Calculated maximum shift of a host atom and defect formation energy of point defects in crystals that contain nitrogen

The table lists the maximum shift of a host atom and defect formation energy of 8 point defects in crystals that contain nitrogen, calculated with MACE-MPA-0 in MACE.

```
crystal   crystal structure                                     defect  max. shift of a host atom (Å)  defect formation energy (eV)
AlBN2                Pmc2_1           H interstitial, cell of 65 atoms                          0.576                         1.581
Hf2N2O               I4/mmm           N interstitial, cell of 26 atoms                          0.415                         1.810
B2PN                   P3m1  B vacancy (4-fold site), cell of 35 atoms                          0.226                         0.748
LiMgN                  Pnma                N vacancy, cell of 23 atoms                          0.215                         3.297
YSc2InN4              I-4m2                Y vacancy, cell of 31 atoms                          0.162                         7.473
ZrN               rock salt           H interstitial, cell of 33 atoms                          0.139                         0.874
AlN             zinc blende                N vacancy, cell of 53 atoms                          0.062                         2.394
ZrHfN2                P-6m2        Hf-on-Zr antisite, cell of 36 atoms                          0.033                        −0.144
```

The maximum shift of a host atom does not follow the defect formation energy in any clear way. The H interstitial in AlBN2 has the largest maximum shift of a host atom in the table (0.576 Å), and the Hf-on-Zr antisite in ZrHfN2 has the smallest maximum shift of a host atom (0.033 Å).

Charge state: neutral. Reservoir for exchanged atoms: the pure elements.